# Mean nearest-neighbour distance and density of crystals of space group R-3m

This table brings together 16 crystals of space group R-3m and their mean nearest-neighbour distance and density. The numbers come from r2SCAN calculations run in VASP 6.6.1.

```
crystal	mean nearest-neighbour distance (Å)	density (g/cm³)
K2BrCl	3.20	2.4
BaTiF6	1.99	4.4
Al4NiRu	2.46	4.7
YSc2AlN4	2.23	4.8
YAlN2	2.21	5.2
AlAgSe2	2.49	5.3
Ba3Nb2O8	2.03	5.3
Sr2HgB2O6	1.71	5.7
GeSb2Te2Se2	2.91	6.3
YNb	3.21	6.4
Cd4SnSe5	2.86	6.7
Zr4CN3	2.30	7.1
CoCu3Pd4O8	1.94	7.7
CuAuBr2	2.72	8.2
Ru2N	2.13	10.8
Hf2Nb2CN3	2.23	10.9
```

Looking down the mean nearest-neighbour distance column, the largest value belongs to YNb (3.21 Å) and the smallest to Sr2HgB2O6 (1.71 Å). We looked for a connection between the mean nearest-neighbour distance and the density in these data, but there is no clear one. K2BrCl and YNb have nearly the same mean nearest-neighbour distance (3.20 Å and 3.21 Å), but their density differs clearly (2.4 g/cm³ against 6.4 g/cm³).